Selected crystals of three elements and their calculated volume per atom and transverse speed of sound

For 13 crystals of three elements, the volume per atom and transverse speed of sound given here were obtained from calculations with PET-OMat-S, performed in UPET 0.3.1.

| crystal | structure | volume per atom (Å³) | transverse speed of sound (km/s) |
|---|---|---|---|
| CaMg3H8 | Immm | 11.5 | 3.75 |
| Fe4CoNi5 | P4/mmm | 11.1 | 3.16 |
| Fe2Co3Cu3 | P-4m2 | 11.4 | 2.82 |
| FeNiTe2 | P-3m1 | 17.8 | 2.26 |
| TiTaCo6 | P-6m2 | 11.8 | 2.95 |
| Re3MoO12 | Cmmm | 13.7 | 4.42 |
| ZrMoN2 | P-3m1 | 11.2 | 4.30 |
| Cd5Te4Se | Imm2 | 35.0 | 1.59 |
| Al2NiRu | P4/mmm | 12.9 | 3.75 |
| HfVS4 | Pc | 18.2 | 2.64 |
| Ta3WN4 | P-6m2 | 10.8 | 3.68 |
| Ti2RuMo | Heusler | 15.2 | 2.67 |
| GePb6C | Cm | 30.8 | 0.95 |

As a rule, though with some deviations, the crystals whose volume per atom is larger are those whose transverse speed of sound is lower. A counterexample is provided by Re3MoO12 and Fe4CoNi5. With a volume per atom of 13.7 Å³, Re3MoO12 exceeds the 11.1 Å³ of Fe4CoNi5 in this respect, yet its transverse speed of sound is higher: 4.42 km/s, as opposed to 3.16 km/s for Fe4CoNi5.